The table below lists the lattice parameter a and lattice parameter b of 9 crystals of space group I2_12_12_1. All values were calculated with PBEsol in SIESTA.

| crystal | a (Å) | b (Å) |
|---|---|---|
| ZnGeSbP | 5.7235 | 5.8413 |
| ZnCdSeS | 5.7359 | 5.7413 |
| AlGaBiAs | 6.0398 | 6.0453 |
| ScAlGa2P4 | 5.5438 | 5.6004 |
| ZnPbSbP | 5.9791 | 6.0244 |
| GaInAsP | 5.7907 | 5.7932 |
| GaAgSeS | 5.6788 | 5.9792 |
| MgGeAsP | 5.8434 | 5.9550 |
| InAgTeS | 5.9870 | 6.2901 |

- Of all the crystals in the table, AlGaBiAs had the largest lattice parameter a (6.0398 Å), and ScAlGa2P4 had the smallest lattice parameter a (5.5438 Å).
- Crystals with a larger lattice parameter b tended to have a larger lattice parameter a as well.
- The trend was broken by GaAgSeS and GaInAsP: although the lattice parameter b of GaAgSeS (5.9792 Å) was larger than that of GaInAsP (5.7932 Å), its lattice parameter a (5.6788 Å) was smaller than that of GaInAsP (5.7907 Å).